### Crystals of two elements, volume per atom, density of states near the Fermi level and Fermi velocity

Below are the volume per atom, density of states near the Fermi level and Fermi velocity of 18 crystals of two elements. All values were calculated with r2SCAN, using GPAW.

| crystal | structure | volume per atom (Å³) | DOS within 0.2 eV of the Fermi level (states/eV per atom) | mean Fermi velocity (×10⁵ m/s) |
|---|---|---|---|---|
| HfSi2 | P6/mmm | 16.242 | 0.5 | 8.04 |
| NbPt | CsCl type | 16.926 | 1.5 | 4.50 |
| Hf2Ni | antifluorite | 19.741 | 1.5 | 2.63 |
| WS | WC type | 14.419 | 0.8 | 5.75 |
| GaSe | zinc blende | 28.343 | 0.8 | 4.16 |
| LiAs | P4/mmm | 16.155 | 0.2 | 13.93 |
| HfZn3 | Cu3Au type | 16.049 | 0.6 | 5.19 |
| PtBi | NiAs type | 23.056 | 0.4 | 9.49 |
| InPt3 | Cu3Au type | 16.251 | 0.7 | 4.11 |
| LaI | NiAs type | 33.635 | 0.5 | 3.75 |
| HgO | rock salt | 14.472 | 0.4 | 3.00 |
| NbS | zinc blende | 20.499 | 1.2 | 4.08 |
| HfRh | CsCl type | 17.339 | 0.9 | 5.80 |
| VN | zinc blende | 10.760 | 1.1 | 2.48 |
| YAs | CsCl type | 22.758 | 0.4 | 4.09 |
| NaPb | CsCl type | 27.307 | 0.4 | 13.26 |
| LuHg | CsCl type | 23.799 | 0.5 | 6.81 |
| Ga2Pb | CdI2 type | 23.537 | 0.4 | 12.97 |

In the table, LaI has the largest volume per atom, at 33.635 Å³, and VN has the smallest volume per atom, at 10.760 Å³. For these crystals, the volume per atom gives no clear indication of the Fermi velocity. With volume per atom values of 23.056 Å³ and 22.758 Å³, PtBi and YAs are nearly alike in this respect, yet their Fermi velocity is 9.49 ×10⁵ m/s and 4.09 ×10⁵ m/s, respectively.